Table of density of states near the Fermi level and work function for films with (001) faces that contain silicon

For 7 films with (001) faces that contain silicon, the table reports the density of states near the Fermi level and work function as calculated with LDA in Quantum ESPRESSO 7.5.

\begin{tabular}{lrrrr}
\hline
crystal & crystal structure & film & DOS within 0.2 eV of the Fermi level (states/eV per atom) & work function (eV) \\
\hline
Ti2Al3Si(001) & – & 12 Å, Si at the surface & 0.53 & 4.15 \\
Hf2V3Si10(001) & – & 10 Å, Hf at the surface & 0.61 & 3.48 \\
TiSi(001) & Pnma & 12.3 Å & 0.77 & 4.31 \\
Ti4AlSi3(001) & – & 10 Å, Al at the surface & 0.93 & 4.44 \\
Ta2V3Si10(001) & – & 10 Å, Ta at the surface & 0.64 & 4.14 \\
TiTaSi4(001) & – & 8 Å, Ta at the surface & 0.71 & 4.43 \\
ZrTiSi4(001) & – & 8 Å, Zr at the surface & 0.54 & 3.70 \\
\hline
\end{tabular}

Ti4AlSi3(001) shows the highest density of states near the Fermi level in the table, at 0.93 states/eV per atom, while Ti2Al3Si(001) shows the lowest density of states near the Fermi level, at 0.53 states/eV per atom. In most pairs of crystals, the one with the higher density of states near the Fermi level also has the larger work function. Against the trend, the work function of Hf2V3Si10(001) is smaller than that of Ti2Al3Si(001), 3.48 eV against 4.15 eV, although its density of states near the Fermi level is higher, 0.61 states/eV per atom against 0.53 states/eV per atom.